## Computed band gaps across crystals of space group I-42d

Listed below are the band gaps of 8 crystals of space group I-42d. The numbers come from calculations with LAK as the method and VASP as the code. Lattice and atomic positions were taken from an earlier relaxation carried out with PBEsol. The column of mean atomic mass comes from the formula, not from the calculations.

| crystal | mean atomic mass (u) | band gap (eV) |
|---|---|---|
| SnPbAs2 | 119 | 0.2 |
| CdSnAs2 | 95 | 0.3 |
| Ga2BiP | 95 | 0.4 |
| GaAgTe2 | 108 | 1.0 |
| Ga2SbP | 73 | 1.5 |
| MgSiAs2 | 51 | 1.8 |
| Ga2AsP | 61 | 2.1 |
| MgZnO2 | 30 | 2.8 |

Crystals with a higher mean atomic mass tend to have a smaller band gap. The mean atomic mass of GaAgTe2 is higher than that of CdSnAs2, 108 u compared with 95 u, and still its band gap is larger: 1.0 eV for GaAgTe2, 0.3 eV for CdSnAs2.